Below are the mean nearest-neighbour distance and surface energy for 13 films that contain oxygen. All values were calculated with MACE-MPA-0 using MACE.

| crystal | crystal structure | film | mean nearest-neighbour distance (Å) | surface energy (J/m²) |
|---|---|---|---|---|
| MgO2(11-20) | R-3m | 7.9 Å | 1.6729 | 1.33 |
| ZnBeO2(110) | I-42d | 7.6 Å | 1.6954 | 1.18 |
| TiO2(100) | rutile | 4.6 Å | 1.8261 | 0.57 |
| SnSiO4(010) | Cmmm | 13.0 Å | 1.8666 | 1.08 |
| InCu3O2(0001) | R-3m | 6.5 Å | 1.9377 | 0.09 |
| Ta2O5(010) | Cmmm | 19.7 Å | 1.9467 | 0.69 |
| MgZnCdO3(100) | Imm2 | 5.0 Å | 1.9806 | 1.00 |
| Zn3SO2(100) | Imm2 | 6.9 Å | 1.9893 | 0.52 |
| Na2BiSbO4(100) | C2 | 5.9 Å | 2.1110 | 0.44 |
| Ba2HfO4(001) | I4/mmm | 20.0 Å | 2.2822 | 0.52 |
| Bi2SeO2(101) | I4/mmm | 3.7 Å | 2.3203 | 0.33 |
| Bi2SO2(101) | I4/mmm | 10.9 Å | 2.3449 | 0.33 |
| Cs3ClO(010) | Pnma | 9.0 Å | 2.8035 | 0.13 |

In most cases, a crystal with a larger mean nearest-neighbour distance has a lower surface energy. Compare Ba2HfO4(001) with InCu3O2(0001). The mean nearest-neighbour distance of Ba2HfO4(001) is larger (2.2822 Å against 1.9377 Å), while its surface energy is higher (0.52 J/m² against 0.09 J/m²). With almost equal mean nearest-neighbour distance, 1.9377 Å for InCu3O2(0001) and 1.9467 Å for Ta2O5(010), the two crystals still differ clearly in surface energy, 0.09 J/m² against 0.69 J/m². The mean nearest-neighbour distance ranges from 1.6729 Å for MgO2(11-20) to 2.8035 Å for Cs3ClO(010).